Computed density, volume per atom and formation energy of crystals that contain sulfur

The density, volume per atom and formation energy shown here for 12 crystals that contain sulfur were obtained by calculation, with rev-vdW-DF2 as the method and VASP as the program. The mean atomic mass in the table is taken from the formula rather than from the calculations.

| crystal | structure | density (g/cm³) | mean atomic mass (u) | volume per atom (Å³) | formation energy (eV/atom) |
|---|---|---|---|---|---|
| CuS | wurtzite | 4.6 | 47.8 | 17.4 | -0.267 |
| BiSb3Te3S3 | Cm | 6.0 | 105.3 | 29.1 | -0.283 |
| BiSb3S8 | Cm | 4.9 | 69.2 | 23.5 | -0.363 |
| CoPS3 | C2/m | 3.6 | 37.2 | 17.3 | -0.363 |
| In4Te2SeS | Cm | 5.3 | 103.2 | 32.2 | -0.385 |
| BePbSeS | P3m1 | 5.6 | 81.8 | 24.3 | -0.553 |
| SnS | Cmcm | 5.2 | 75.4 | 24.1 | -0.588 |
| Ta3WSe7S | P3m1 | 8.5 | 109.3 | 21.4 | -0.783 |
| Zr2Te5S | Pm | 6.3 | 106.6 | 28.1 | -0.811 |
| Ta4Se5S3 | Cm | 7.9 | 101.2 | 21.2 | -0.957 |
| TaNbS4 | Cm | 5.8 | 67.0 | 19.2 | -1.207 |
| HfSeS | P6_3mc | 6.9 | 96.5 | 23.4 | -1.342 |

The highest formation energy in the table belongs to CuS, at -0.267 eV/atom, and the lowest to HfSeS, at -1.342 eV/atom. The density and the formation energy tend to run against each other. Where the density is higher, the formation energy is mostly lower. The tendency does not always hold. For BiSb3Te3S3 the density is 6.0 g/cm³, for SnS it is 5.2 g/cm³. The formation energy of BiSb3Te3S3 is -0.283 eV/atom, which is higher than the -0.588 eV/atom of SnS. Another case runs against the tendency. Ta3WSe7S has a higher density than TaNbS4, 8.5 g/cm³ compared with 5.8 g/cm³, but its formation energy of -0.783 eV/atom is higher than the -1.207 eV/atom found for TaNbS4. If we separate out the 3 crystals that contain tantalum, their mean formation energy is -0.982 eV/atom, against -0.551 eV/atom for the rest.